Values of formation energy and mean nearest-neighbour distance in a set of crystals that contain gold

We calculated the formation energy and mean nearest-neighbour distance of 15 crystals that contain gold with LDA, using SIESTA 5.4.2, and list them in the following table.

| crystal | structure | formation energy (eV/atom) | mean nearest-neighbour distance (Å) |
|---|---|---|---|
| Au4GeC2 | R3m | 1.20 | 2.272 |
| InAu3Se2 | Pmmm | 0.50 | 2.617 |
| GaAuSe2 | P-6m2 | 0.17 | 2.528 |
| Mn2AlAu | P4/mmm | 0.04 | 2.630 |
| In4CoAg6Au | Cm | 0.01 | 2.789 |
| Cu3Ag3Au2 | P4mm | 0.00 | 2.620 |
| InAgAu | R3m | -0.01 | 2.853 |
| AuSn4 | Ccce | -0.09 | 2.854 |
| InAuSe2 | P-4m2 | -0.16 | 2.590 |
| AlCuAu2 | I-4m2 | -0.30 | 2.666 |
| Cs3Rb3Au2Ge8 | Pmm2 | -0.33 | 2.884 |
| CuAuPd4Sn2 | Pmmm | -0.34 | 2.757 |
| In2AgAuS4 | I-4 | -0.46 | 2.472 |
| SrLi3AuSb2 | R3m | -0.77 | 2.752 |
| LiAu2F4 | spinel | -1.27 | 1.986 |

The largest mean nearest-neighbour distance in the table belongs to Cs3Rb3Au2Ge8 (2.884 Å), the smallest mean nearest-neighbour distance to LiAu2F4 (1.986 Å). Within these crystals, the formation energy gives little guide to the mean nearest-neighbour distance.